Below are the density, formation energy, lattice parameter a and lattice parameter b of 6 crystals of space group Pc that contain oxygen. Every value was computed with SevenNet-0+D3(BJ) using SevenNet.

| crystal | density (g/cm³) | formation energy (eV/atom) | a (Å) | b (Å) |
|---|---|---|---|---|
| HfGeO4 | 8.27 | −2.68 | 4.8784 | 4.90 |
| ZrHfO4 | 8.17 | −3.54 | 5.0950 | 5.06 |
| HfTiO4 | 7.42 | −3.37 | 4.9671 | 4.94 |
| Ga3InO6 | 6.77 | −1.82 | 5.1583 | 5.28 |
| Al3InO6 | 5.25 | −2.67 | 4.9568 | 5.11 |
| Sc3InO6 | 4.93 | −3.13 | 5.3894 | 5.53 |

Sc3InO6 has the largest lattice parameter b in the table, at 5.53 Å, while HfGeO4 has the smallest lattice parameter b, at 4.90 Å. On the whole, crystals with a higher density have a smaller lattice parameter b, though the trend is not strict. Comparing ZrHfO4 and HfTiO4 shows an exception. The density is higher for ZrHfO4 (8.17 g/cm³) than for HfTiO4 (7.42 g/cm³). The lattice parameter b, however, is larger for ZrHfO4 (5.06 Å) than for HfTiO4 (4.94 Å).